## Young's modulus, minimum direct gap and elastic constant C12 for a set of crystals of three elements

The table below lists the Young's modulus, minimum direct gap and elastic constant C12 of 14 crystals of three elements, all calculated with PBE in GPAW 26.7.0.

| crystal | structure | Young's modulus (GPa) | minimum direct gap (eV) | C12 (GPa) |
|---|---|---|---|---|
| SiPbO3 | cubic perovskite | 293.28 | 3.22 | 163 |
| Sc2AlN3 | P-3m1 | 361.13 | 1.87 | 120 |
| YScN2 | R3m | 95.62 | 2.24 | 96 |
| HfNiGe | half-Heusler | 208.51 | 1.27 | 93 |
| ScPtSb | half-Heusler | 138.38 | 0.70 | 84 |
| MgCd3S4 | P3m1 | 48.28 | 1.45 | 45 |
| WSBr | F-43m | 88.37 | 0.91 | 40 |
| CdPb2Te3 | P-3m1 | 40.45 | 0.79 | 31 |
| Al3AsP2 | I-4m2 | 111.60 | 1.89 | 30 |
| Al2TlP3 | I-4m2 | 97.11 | 1.07 | 29 |
| Mg2SeS | P-4m2 | 47.81 | 2.77 | 27 |
| K4SnS4 | P-43m | 20.65 | 1.90 | 10 |
| Cs2HfI6 | Fm-3m | 9.26 | 2.23 | 5 |
| CsRbH2 | R-3m | 18.19 | 2.55 | 5 |

Of all the entries, Sc2AlN3 reaches the highest Young's modulus and Cs2HfI6 the lowest Young's modulus, at 361.13 GPa and 9.26 GPa respectively. Where the Young's modulus is higher, the elastic constant C12 is mostly higher too. An exception to the tendency is found in Al3AsP2 and MgCd3S4, where the Young's modulus is higher for Al3AsP2 (111.60 GPa versus 48.28 GPa) while the elastic constant C12 of Al3AsP2 is lower (30 GPa versus 45 GPa). Close in Young's modulus (95.62 GPa and 97.11 GPa), the crystals YScN2 and Al2TlP3 are far apart in elastic constant C12, at 96 GPa and 29 GPa.